**Table of maximum shift of a host atom, defect formation energy and outward shift of the neighbours for point defects in crystals that contain antimony**

The maximum shift of a host atom, defect formation energy and outward shift of the neighbours of 14 point defects in crystals that contain antimony are collected here. Each value is the result of a calculation with SevenNet-0 in SevenNet.

| crystal | crystal structure | defect | max. shift of a host atom (Å) | defect formation energy (eV) | mean outward shift of neighbours (Å) |
|---|---|---|---|---|---|
| TaSbO5 | C2/m | Ta-on-Sb antisite, cell of 28 atoms | 0.103 | -5.7 | 0.00 |
| Na2LiSbO4 | P-6m2 | Li-on-Na antisite, −1% biaxial strain in the (0001) plane, cell of 32 atoms | 0.208 | -0.3 | -0.17 |
| Li2PtSb | F-43m | Li-on-Pt antisite, cell of 32 atoms | 0.061 | 0.5 | 0.03 |
| AlInSbN | P3m1 | N vacancy (next to 1 Al), cell of 31 atoms | 0.284 | 0.7 | -0.28 |
| Li3Sb | Fm-3m | Li vacancy (next to 4 Li and 4 Sb), cell of 31 atoms | 0.724 | 0.7 | -0.35 |
| La2CuAgSb4 | P-4m2 | Sb vacancy (site 2 of 3), cell of 31 atoms | 0.092 | 0.9 | 0.01 |
| SnBiSbTe4 | – | Te vacancy (next to 3 Sb and 3 Sn), sheet, cell of 27 atoms | 0.188 | 1.2 | -0.02 |
| Ga3SbAsP | P3m1 | P vacancy, cell of 23 atoms | 1.754 | 1.5 | -0.45 |
| CaGa2Sb2 | R-3m | Ca vacancy, cell of 34 atoms | 0.054 | 1.9 | 0.05 |
| Hf2AlPt2Sb | I-42d | Hf vacancy, cell of 23 atoms | 0.107 | 2.3 | -0.02 |
| Al2SbP | P-4m2 | Al-on-P antisite, cell of 32 atoms | 0.176 | 2.4 | 0.17 |
| Al4GaSbAs4 | R3m | As vacancy (site 4 of 4), cell of 29 atoms | 1.756 | 2.6 | -0.51 |
| Al5SbAs3P | R3m | As vacancy (site 1 of 3), cell of 69 atoms | 0.584 | 3.3 | -0.45 |
| Ti4InSbC2 | P-6m2 | Ti vacancy (site 2 of 2), cell of 31 atoms | 0.129 | 3.7 | 0.13 |

The outward shift of the neighbours ranges from -0.51 Å for the As vacancy in Al4GaSbAs4 to 0.17 Å for the Al-on-P antisite in Al2SbP. Crystals with a larger maximum shift of a host atom tend to have a smaller outward shift of the neighbours.

Not every crystal fits. The Al-on-P antisite in Al2SbP has the larger maximum shift of a host atom (0.176 Å, against 0.092 Å for the Sb vacancy in La2CuAgSb4) but the larger outward shift of the neighbours (0.17 Å, against 0.01 Å). Splitting the table helps here. The 3 crystals that contain arsenic have a mean outward shift of the neighbours of -0.47 Å, the others one of -0.04 Å. The defects carry no charge. Atoms removed or added are exchanged with the pure elements.